Below are 11 crystals that contain cadmium with their minimum direct gap and Debye temperature. All values come from PBE calculations run in Quantum ESPRESSO.

| crystal | structure | minimum direct gap (eV) | elastic Debye temperature (K) |
|---|---|---|---|
| Al6Cd4SO12 | I-43m | 2.8 | 394 |
| MgZn2CdO4 | Amm2 | 0.8 | 344 |
| Al2CdTe4 | spinel | 0.7 | 199 |
| MgZn2CdTe4 | P3m1 | 1.0 | 187 |
| ZnCd3SeS3 | P3m1 | 1.0 | 226 |
| ZnAl4CdO8 | F-43m | 3.1 | 620 |
| Zn2CdHgSe4 | P-42m | 0.2 | 203 |
| BeCd2SeS2 | P3m1 | 1.5 | 254 |
| Sc2CdO4 | spinel | 2.8 | 484 |
| CsCdF3 | cubic perovskite | 4.2 | 263 |
| MgCdO2 | P4/mmm | 1.9 | 482 |

Across the table the Debye temperature ranges from 187 K for MgZn2CdTe4 to 620 K for ZnAl4CdO8. There is a general tendency for the minimum direct gap to be larger in crystals where the Debye temperature is higher.

An exception appears with MgCdO2, whose Debye temperature of 482 K exceeds that of CsCdF3 (263 K). Its minimum direct gap, 1.9 eV, is nevertheless smaller than that of CsCdF3, 4.2 eV. Averaged over the 5 crystals that contain oxygen, the Debye temperature is 465 K. For the rest it is 222 K.